Crystals of space group I-42d and their lattice parameter c and band gap

For 7 crystals of space group I-42d I have computed the lattice parameter c and band gap with optB86b-vdW, using VASP. The results are collected in the table below. The mean atomic mass is derived from the formula of each crystal and not from the calculations.

| crystal | c (Å) | mean atomic mass (u) | band gap (eV) |
|---|---|---|---|
| SiS2 | 8.780 | 31 | 2.9 |
| MgSiAs2 | 10.742 | 51 | 1.2 |
| MgGeAs2 | 11.229 | 62 | 0.6 |
| GeSnAs2 | 8.115 | 85 | 0.0 |
| AlAgTe2 | 12.137 | 98 | 1.1 |
| GePbAs2 | 8.185 | 107 | 0.0 |
| AlAuTe2 | 12.276 | 120 | 0.2 |

On the whole, crystals with a larger band gap have a lower mean atomic mass, although there are exceptions. A counterexample: AlAuTe2 (band gap 0.2 eV, mean atomic mass 120 u) and GeSnAs2 (band gap 0.0 eV, mean atomic mass 85 u). The band gap of AlAuTe2 is larger, yet its mean atomic mass is higher. The 3 crystals that contain germanium have a mean band gap of 0.2 eV, the others one of 1.4 eV.